**A table of crystals of space group P6/mmm that contain copper with their lattice parameter a, c-axis product of resistivity and mean free path and electron mean free path at 300 K**

Below are 7 crystals of space group P6/mmm that contain copper. Their lattice parameter a, c-axis product of resistivity and mean free path and electron mean free path at 300 K come from PBEsol calculations carried out in the unnamed plane-wave code.

\begin{tabular}{lrrr}
\hline
crystal & a (Å) & c-axis product of resistivity and mean free path (×10⁻¹⁶ Ω m²) & electron mean free path at 300 K (nm) \\
\hline
Cu2Mo & 4.188 & 6.10 & 4.3 \\
TiCu2 & 4.195 & 6.21 & 4.2 \\
YCu5 & 4.959 & 6.33 & 10.2 \\
Cu2W & 4.162 & 6.90 & 4.3 \\
MgCu2 & 4.202 & 7.25 & 13.9 \\
TaCu2 & 4.213 & 7.26 & 11.6 \\
Ni3CuSn2 & 5.069 & 8.40 & 21.6 \\
\hline
\end{tabular}

A larger c-axis product of resistivity and mean free path tends to go with a longer electron mean free path at 300 K in this table. For TiCu2 and Cu2Mo, the c-axis product of resistivity and mean free path is 6.21 ×10⁻¹⁶ Ω m² and 6.10 ×10⁻¹⁶ Ω m², and the electron mean free path at 300 K is 4.2 nm and 4.3 nm. Here the crystal with the larger c-axis product of resistivity and mean free path has the shorter electron mean free path at 300 K, against the tendency.